Below you find the electron affinity, minimum direct gap and ionisation energy for 9 films that contain aluminium. The numbers are calculated values. We used PBEsol+D3 in SIESTA. Before these calculations, the structures had been relaxed with PBE.

| crystal | crystal structure | film | electron affinity (eV) | minimum direct gap (eV) | ionisation energy (eV) |
|---|---|---|---|---|---|
| AlGa4Sb5(11-20) | R3m | 8.8 Å | 3.9 | 0.98 | 4.54 |
| AlGa2SbAs2(010) | Cm | 6.3 Å | 4.7 | 0.59 | 4.92 |
| AlInAsP(11-20) | R3m | 8.2 Å | 3.9 | 1.54 | 5.23 |
| AlGa2AsP2(11-20) | P3m1 | 7.9 Å | 4.1 | 1.49 | 5.29 |
| InAlN2(11-20) | P3m1 | 6.7 Å | 4.2 | 1.18 | 5.41 |
| AlN(110) | zinc blende | 6.2 Å | 3.3 | 2.69 | 5.80 |
| LaAlO3(100) | I4/mcm | 10.8 Å | 2.5 | 3.66 | 6.16 |
| Al2O3(001) | C2/m | 5.5 Å | 3.8 | 2.90 | 6.72 |
| AlGaO3(11-20) | R3c | 7.4 Å | 5.0 | 2.09 | 7.05 |

LaAlO3(100) has the largest minimum direct gap in the table, at 3.66 eV. AlGa2SbAs2(010) has the smallest minimum direct gap, at 0.59 eV. Crystals with a higher ionisation energy tend to have a larger minimum direct gap as well. Compare InAlN2(11-20) with AlInAsP(11-20). The ionisation energy is 5.41 eV for InAlN2(11-20) and 5.23 eV for AlInAsP(11-20). By the tendency, you would expect the opposite of what we find: the minimum direct gap of InAlN2(11-20) is smaller, 1.18 eV against 1.54 eV. Among the crystals that contain oxygen, 3 in all, the mean minimum direct gap is 2.88 eV. Among the others it is 1.41 eV.